The table below holds calculated values of surface energy and mean nearest-neighbour distance for 8 films with (010) faces. All of them come from PET-MAD-S 1.6 runs in UPET.

```
crystal            crystal structure    film  surface energy (J/m²)  mean nearest-neighbour distance (Å)
ZrHfSi2(010)                  Pmc2_1   5.3 Å                    2.3                               2.5413
Mg2Cd3Te3Se2(010)                 Cm   4.5 Å                    0.3                               2.6058
Rb2NiTe2(010)                   Immm  12.3 Å                    0.4                               2.9529
TiTaSi4(010)                  P2_1/m   5.4 Å                    1.9                               2.4779
Ga5InAs6(010)                     Cm  18.2 Å                    0.6                               2.4587
TaNb3Ru4(010)                   Cmmm   5.9 Å                    3.2                               2.5943
TaNbGa6(010)                    C2/m   9.6 Å                    1.6                               2.6314
Ta2O5(010)                      Cmmm  19.5 Å                    0.8                               1.9294
```

Mg2Cd3Te3Se2(010) shows the lowest surface energy, 0.3 J/m², and TaNb3Ru4(010) the highest, 3.2 J/m². The mean nearest-neighbour distance and the surface energy show no clear relation in this table. The mean surface energy is 1.9 J/m² for the 4 crystals that contain tantalum and 0.9 J/m² for all others.